I ran PBEsol calculations in VASP 6.6.1 for 7 crystals of space group Cmmm, and the table collects their Grüneisen parameter, linear thermal expansion coefficient at 300 K and maximum zone-centre phonon frequency without LO shift.

```
crystal	Grüneisen parameter at 300 K	linear thermal expansion at 300 K (×10⁻⁶/K)	max. phonon at Γ, no LO shift (cm⁻¹)
TaNbMo2	1.7	5.68	242
Al3Ag	2.3	20.04	328
NbMo3	1.6	5.12	264
Al3Cu	2.3	19.97	400
VMo	1.6	6.03	287
Al3Pd5	2.2	11.39	362
NbMo	1.6	5.64	253
```

- Of all entries, Al3Cu has the highest maximum zone-centre phonon frequency without LO shift, at 400 cm⁻¹, and TaNbMo2 has the lowest, at 242 cm⁻¹.
- As a rule, the higher the maximum zone-centre phonon frequency without LO shift, the larger the linear thermal expansion coefficient at 300 K, although the trend is not strict.
- One case against the trend: for NbMo3 the maximum zone-centre phonon frequency without LO shift is 264 cm⁻¹ and the linear thermal expansion coefficient at 300 K is 5.12 ×10⁻⁶/K, for TaNbMo2 the maximum zone-centre phonon frequency without LO shift is 242 cm⁻¹ and the linear thermal expansion coefficient at 300 K is 5.68 ×10⁻⁶/K. The higher maximum zone-centre phonon frequency without LO shift here comes with the smaller linear thermal expansion coefficient at 300 K.